## Films with (0001) faces: density of states near the Fermi level, surface energy and mean nearest-neighbour distance

I ran 7 films with (0001) faces through VASP at the r2SCAN level. The table gives their density of states near the Fermi level, surface energy and mean nearest-neighbour distance.

```
crystal,crystal structure,film,DOS within 0.2 eV of the Fermi level (states/eV per atom),surface energy (J/m²),mean nearest-neighbour distance (Å)
Ru(0001),hcp,12.9 Å,0.964,2.8,2.5908
AlRh3(0001),P6_3/mmc,6.5 Å,1.153,2.0,2.6225
Ni3Sn(0001),P6_3/mmc,6.3 Å,1.208,1.6,2.5321
V3S4(0001),P6_3/m,8.0 Å,0.863,1.0,2.2701
Al(0001),P6_3/mmc,7.1 Å,0.338,0.9,2.8081
Ga2InAu2(0001),P6_3/mmc,19.3 Å,0.358,0.8,2.6410
Sb(0001),R-3m,18.4 Å,0.094,0.2,2.9285
```

For density of states near the Fermi level, Ni3Sn(0001) is at the top with 1.208 states/eV per atom. Sb(0001) is at the bottom with 0.094 states/eV per atom. Surface energy and density of states near the Fermi level tend to go together. Where the surface energy is higher, the density of states near the Fermi level is usually higher too. Ni3Sn(0001) and Ru(0001) are a counterexample. With 2.8 J/m² against 1.6 J/m², Ru(0001) has the higher surface energy. But its density of states near the Fermi level is lower: 0.964 states/eV per atom, against 1.208 states/eV per atom for Ni3Sn(0001).